**Computed values for crystals that contain nitrogen: mean nearest-neighbour distance and density**

I calculated the mean nearest-neighbour distance and density of 12 crystals that contain nitrogen with OFR2, using VASP, and put the results in the table below. The average atomic mass is fixed by the formula, so it doesn't depend on the calculations.

```
crystal	structure	mean atomic mass (u)	mean nearest-neighbour distance (Å)	density (g/cm³)
SrCN2	R-3m	32	1.586	3.128
AlB2N3	P-4m2	15	1.669	3.413
Ti3VAl2N2	P3m1	35	2.226	4.572
ZrTi2N	Cmmm	50	2.113	5.589
Ti3VN4	Pm-3m	31	2.100	5.613
Ti2InN	P6_3/mmc	56	2.306	6.602
GaInN2	Pmc2_1	53	2.000	6.614
HfTi2VN4	Pmm2	48	2.116	8.126
ZrHfNb2N4	P3m1	64	2.211	9.578
Hf2TiN	Cmmm	105	2.169	10.790
Hf2InN	P6_3/mmc	121	2.439	12.287
Hf2TaN	Cmmm	138	2.188	14.388
```

As a rough trend, the entries with a larger mean nearest-neighbour distance also have a higher mean atomic mass. One case that doesn't fit is Ti3VAl2N2 compared with GaInN2. The mean nearest-neighbour distance of Ti3VAl2N2 is 2.226 Å and that of GaInN2 is 2.000 Å, but the mean atomic mass of Ti3VAl2N2 (35 u) is lower than the 53 u of GaInN2.